Computed maximum shift of a host atom and gap between filled and empty levels for oxygen vacancies in crystals that contain oxygen

Using VASP 6.6.1, the maximum shift of a host atom and gap between filled and empty levels of 9 oxygen vacancies in crystals that contain oxygen were calculated with PBE. The results are tabulated below.

```
crystal    crystal structure                                      defect  max. shift of a host atom (Å)  gap between filled and empty levels (eV)
Tl2O3                   R-3c                 O vacancy, cell of 29 atoms                           0.20                                       0.0
In2Si2O7                C2/m   O vacancy (site 2 of 3), cell of 32 atoms                           0.34                                       2.3
Li5SbO5                 C2/m   O vacancy (site 2 of 3), cell of 32 atoms                           0.18                                       1.3
ZnSnO3                   R32   O vacancy (site 2 of 2), cell of 39 atoms                           0.25                                       1.4
GePbO4                  Cmmm   O vacancy (3-fold site), cell of 23 atoms                           0.27                                       0.2
MgZn2O3                 P3m1   O vacancy (site 2 of 6), cell of 35 atoms                           0.03                                       0.0
ZnSiO3                   R32   O vacancy (2-fold site), cell of 39 atoms                           0.40                                       2.0
Li6ZnO4             P4_2/nmc                 O vacancy, cell of 43 atoms                           0.40                                       2.6
NbAlPb2O6             P4/mmm  O vacancy (next to 2 Al), cell of 29 atoms                           0.26                                       0.0
```

Crystals with a larger gap between filled and empty levels mostly have a larger maximum shift of a host atom as well. An exception is seen for the O vacancy in Li5SbO5 and the O vacancy in NbAlPb2O6: the O vacancy in Li5SbO5 has the larger gap between filled and empty levels of the two (1.3 eV against 0.0 eV), yet its maximum shift of a host atom is smaller (0.18 Å against 0.26 Å).